### Table of mean nearest-neighbour distance and surface energy, films with (001) faces that contain indium

The table lists mean nearest-neighbour distance and surface energy for 10 films with (001) faces that contain indium. All values were calculated with PET-MAD-S 1.6 in UPET 0.3.1.

```
crystal,crystal structure,film,mean nearest-neighbour distance (Å),surface energy (J/m²)
GaInO3(001),C2/m,11.8 Å,1.89,1.576
In2MoO6(001),P4_2/mnm,14.4 Å,1.96,1.444
ScInN2(001),I4_1/amd,9.1 Å,2.22,1.151
Sc2InN3(001),Immm,4.8 Å,2.23,3.264
YInN2(001),I4_1/amd,7.0 Å,2.31,1.138
InN(001),rock salt,13.9 Å,2.31,0.951
Ca3In2As4(001),Pnnm,6.5 Å,2.74,0.941
InAs(001),rock salt,8.5 Å,2.78,0.416
InCl(001),Cmcm,11.2 Å,2.82,0.171
In(001),bcc,9.5 Å,3.18,0.460
```

The mean nearest-neighbour distance is largest for In(001) (3.18 Å) and smallest for GaInO3(001) (1.89 Å). Sorted by mean nearest-neighbour distance, the crystals show a mostly falling surface energy. A crystal with a larger mean nearest-neighbour distance usually has a lower surface energy. Compare Sc2InN3(001) and In2MoO6(001). For Sc2InN3(001), the mean nearest-neighbour distance is 2.23 Å, for In2MoO6(001) it is 1.96 Å. So the mean nearest-neighbour distance of Sc2InN3(001) is larger. But the surface energy of Sc2InN3(001), 3.264 J/m², is higher than that of In2MoO6(001), 1.444 J/m².